The table lists change in volume per atom and maximum atomic spin moment for 9 nitrogen-doped crystals, all calculated with PBEsol in VASP.

```
crystal    crystal structure                                                               defect  change in volume (%)  max. spin moment of an atom (μB)
Na2Zn2O3            P4_32_12                                            N-doped, cell of 28 atoms                   0.5                             0.494
SiO2                  rutile                                            N-doped, cell of 24 atoms                   0.9                             0.526
LiBO2                 P2_1/c                                            N-doped, cell of 32 atoms                   2.0                             0.574
W3MoO12                   P4                                            N-doped, cell of 32 atoms                   0.6                             0.402
ScAl2GaO6               Imm2                                            N-doped, cell of 40 atoms                   0.9                             0.508
Si2SnO6                   C2                                            N-doped, cell of 36 atoms                  -2.4                             0.488
TiSiC2                  P3m1  N-doped, −1.5% biaxial strain in the (0001) plane, cell of 32 atoms                  -0.5                             0.117
AlGaO3                   R32                                            N-doped, cell of 40 atoms                   0.5                             0.494
ScInCu2O4              P-3m1                                            N-doped, cell of 32 atoms                   0.3                             0.199
```

The largest change in volume per atom in the table is that of N-doped LiBO2 (2.0 %), the smallest that of N-doped Si2SnO6 (-2.4 %). On the whole, crystals with a larger maximum atomic spin moment also have a larger change in volume per atom, though not without exception. Against the trend, N-doped Si2SnO6 has a change in volume per atom of -2.4 %, smaller than the 0.3 % of N-doped ScInCu2O4, even though its maximum atomic spin moment of 0.488 μB is larger than the 0.199 μB of N-doped ScInCu2O4. The maximum atomic spin moment hardly differs between N-doped Si2SnO6 (0.488 μB) and N-doped AlGaO3 (0.494 μB), yet the change in volume per atom does: -2.4 % against 0.5 %. Taking only the 3 crystals that contain silicon gives a mean change in volume per atom of -0.7 %. All other entries give 0.8 %.